We calculated the outward shift of the neighbours and defect formation energy of 14 point defects in crystals that contain cobalt with PET-OMat-S, using UPET 0.3.1, and the results are given below.

| crystal | crystal structure | defect | mean outward shift of neighbours (Å) | defect formation energy (eV) |
|---|---|---|---|---|
| Co3NiSi8 | R-3m | Co vacancy (site 1 of 2), cell of 35 atoms | -0.08 | 2.38 |
| CoBi | NiAs type | Bi vacancy, cell of 31 atoms | -0.02 | 3.02 |
| Na2MnCoAs2 | P-4m2 | Na vacancy, cell of 23 atoms | -0.03 | 0.66 |
| Al4Co3Ru | P4/mmm | Co-on-Al antisite (14-fold site), cell of 32 atoms | -0.01 | 1.74 |
| NbCo2 | cubic Laves | Nb-on-Co antisite, cell of 24 atoms | 0.05 | 1.39 |
| CoRu2Sn | Heusler | Ru-on-Sn antisite, cell of 32 atoms | -0.08 | 1.42 |
| Co2NiS4 | spinel | S-on-Ni antisite, cell of 28 atoms | 0.20 | 2.56 |
| TiCo2 | cubic Laves | Co vacancy, cell of 23 atoms | -0.06 | 1.31 |
| Co2NiSi6 | P-3m1 | Si vacancy (next to 4 Co), cell of 35 atoms | -0.08 | 2.15 |
| CoRh | WC type | Rh-on-Co antisite, +2% biaxial strain in the (0001) plane, cell of 36 atoms | 0.03 | -0.07 |
| TaCo6W | P4/mmm | W-on-Co antisite (next to 8 Co and 4 W), −3.6% biaxial strain in the (001) plane, cell of 32 atoms | 0.06 | 2.15 |
| Nb2MnCoSb2 | R3m | Mn-on-Co antisite, cell of 24 atoms | -0.02 | 0.43 |
| FeCo2NiB2 | Cm | Co-on-Ni antisite, cell of 36 atoms | 0.00 | -0.11 |
| FeCo3 | P4/mmm | Co-on-Fe antisite, cell of 32 atoms | -0.02 | 0.02 |

Of all entries, the defect formation energy was highest for the Bi vacancy in CoBi (3.02 eV) and lowest for the Co-on-Ni antisite in FeCo2NiB2 (-0.11 eV). In this set, the defect formation energy did not follow the outward shift of the neighbours in any recognisable pattern.

The defects carried no charge. Their energies assumed atoms were exchanged with the pure elements.